Screening results: Poisson's ratio, elastic constant C12 and formation energy for crystals of four elements

For this screening we calculated the Poisson's ratio, elastic constant C12 and formation energy of 10 crystals of four elements using SevenNet-0 as implemented in SevenNet, and the results are collected in the table.

| crystal | structure | Poisson's ratio | C12 (GPa) | formation energy (eV/atom) |
|---|---|---|---|---|
| Al2Ga3Sb2As3 | I-4m2 | 0.323 | 29.4 | -0.2869 |
| Zn2HgTe2Se | P3m1 | 0.356 | 30.6 | -0.4040 |
| BaAuSi2Ge | I4mm | 0.401 | 61.7 | -0.3897 |
| Al5AsP2N2 | R3m | 0.341 | 62.4 | -0.6049 |
| MgIn2N2F2 | F-43m | 0.360 | 68.4 | -0.9085 |
| BaSrNb2O6 | Fm-3m | 0.313 | 102.0 | -2.7961 |
| ZnIn4CdO8 | F-43m | 0.353 | 110.2 | -1.5099 |
| LaYGa2O6 | P-3m1 | 0.349 | 117.8 | -2.6820 |
| TiCoNiSi6 | P3m1 | 0.385 | 138.7 | -0.4048 |
| Sc2AlInO6 | P-6m2 | 0.328 | 157.8 | -2.8522 |

There is a general tendency for a higher formation energy to come with a lower elastic constant C12, with some exceptions. An exception to this trend shows up with TiCoNiSi6 and BaSrNb2O6. Although TiCoNiSi6 has the higher formation energy of the two (-0.4048 eV/atom against -2.7961 eV/atom), its elastic constant C12 is higher, at 138.7 GPa against 102.0 GPa. The formation energy hardly separates Zn2HgTe2Se from TiCoNiSi6 (-0.4040 eV/atom against -0.4048 eV/atom), while the elastic constant C12 does, at 30.6 GPa and 138.7 GPa.